### Point defects in crystals that contain tungsten: change in volume per atom and distance to the site's neighbours

The table lists the change in volume per atom and distance to the site's neighbours of 9 point defects in crystals that contain tungsten, all calculated with PET-MAD-S 1.6 in UPET 0.3.1.

| crystal | crystal structure | defect | change in volume (%) | mean distance to neighbours (Å) |
|---|---|---|---|---|
| WSiC2 | P3m1 | 11.1% B | -1.634 | 1.7235 |
| ZrWN2 | P-6 | 16.7% Ti | -1.784 | 2.1773 |
| WMo3N4 | P-6m2 | 6.25% O | 0.383 | 2.2562 |
| WB2 | P6_3/mmc | 4.17% Cl | 16.924 | 2.4911 |
| WSi2 | P6_222 | 16.7% N | -1.697 | 2.5693 |
| WMo | Cmmm | 6.25% Nb | 0.310 | 2.7634 |
| NbW2Mo | P2/m | 25% Hf, +1% biaxial strain in the (001) plane | 0.421 | 2.8071 |
| WGe | P2_13 | 25% P | -2.635 | 2.8215 |
| Ta2W | P4/mmm | Hf-doped, cell of 24 atoms | 0.770 | 2.9118 |

The largest distance to the site's neighbours in the table, 2.9118 Å, was found for Hf-doped Ta2W. The smallest, 1.7235 Å, was found for WSiC2 with 11.1% B. No clear relation between the distance to the site's neighbours and the change in volume per atom was seen in this table.